### Crystals with the zinc-blende structure compared by mean nearest-neighbour distance and minimum direct gap

For 12 crystals with the zinc-blende structure, the mean nearest-neighbour distance and minimum direct gap below were calculated with r2SCAN in the unnamed plane-wave code.

| crystal | mean nearest-neighbour distance (Å) | minimum direct gap (eV) |
|---|---|---|
| MnN | 1.8292 | 0.57 |
| BAs | 2.0715 | 3.44 |
| SnC | 2.1863 | 0.97 |
| RuSi | 2.2873 | 0.44 |
| GaP | 2.3606 | 2.36 |
| SiGe | 2.4013 | 2.15 |
| CdS | 2.5452 | 1.54 |
| InP | 2.5577 | 1.03 |
| SiSn | 2.6056 | 1.01 |
| ZnTe | 2.6473 | 1.79 |
| GaSb | 2.6552 | 0.41 |
| MgTe | 2.7996 | 3.11 |

No clear link between mean nearest-neighbour distance and minimum direct gap appears in these data.